# Calculated values of density of states near the Fermi level and Fermi velocity for crystals of space group Pmmm

Calculations with PBEsol, carried out in FLEUR MaX-R8.1, gave the density of states near the Fermi level and Fermi velocity of 17 crystals of space group Pmmm shown in the table. Before the properties were calculated, each structure had been relaxed at the r2SCAN level. Unlike the other columns, the mean atomic mass was derived from the chemical formula rather than from the calculations.

\begin{tabular}{lrrr}
\hline
crystal & mean atomic mass (u) & DOS within 0.2 eV of the Fermi level (states/eV per atom) & mean Fermi velocity (×10⁵ m/s) \\
\hline
CoPdPtRu & 115 & 1.53 & 2.9 \\
CoPdPtW & 136 & 1.48 & 2.3 \\
NiPtRu2 & 114 & 1.45 & 2.9 \\
MnCoPdPt & 104 & 1.23 & 2.8 \\
NbCoIrRu & 111 & 0.90 & 3.9 \\
FeCoPdPt & 104 & 0.82 & 3.5 \\
IrRuWMo & 143 & 0.78 & 6.0 \\
TiVSi2 & 39 & 0.71 & 3.8 \\
CoCuAgSn & 87 & 0.66 & 3.6 \\
PtIrWMo & 167 & 0.61 & 4.8 \\
Ti2SiGe & 49 & 0.61 & 3.6 \\
ZrTiSiGe & 60 & 0.54 & 3.5 \\
Ta2AlCu & 113 & 0.53 & 4.1 \\
CoIrRuW & 134 & 0.53 & 4.7 \\
RhIrWMo & 144 & 0.50 & 6.9 \\
NiCuPdSn & 87 & 0.45 & 5.7 \\
AlCuAgPt & 98 & 0.36 & 7.2 \\
\hline
\end{tabular}

Among these crystals, the density of states near the Fermi level reached its maximum of 1.53 states/eV per atom for CoPdPtRu and its minimum of 0.36 states/eV per atom for AlCuAgPt. Crystals with a higher Fermi velocity generally had a lower density of states near the Fermi level, although the trend was not strict. An exception was IrRuWMo, whose Fermi velocity of 6.0 ×10⁵ m/s exceeded the 3.5 ×10⁵ m/s of ZrTiSiGe, while its density of states near the Fermi level of 0.78 states/eV per atom was higher than the 0.54 states/eV per atom of ZrTiSiGe. Another exception concerned NbCoIrRu and CoCuAgSn. The Fermi velocity of NbCoIrRu, 3.9 ×10⁵ m/s, was higher than the 3.6 ×10⁵ m/s of CoCuAgSn, whereas its density of states near the Fermi level, 0.90 states/eV per atom, was higher than the 0.66 states/eV per atom found for CoCuAgSn. The 7 crystals that contain platinum had a mean density of states near the Fermi level of 1.07 states/eV per atom, compared with 0.62 states/eV per atom for the remainder.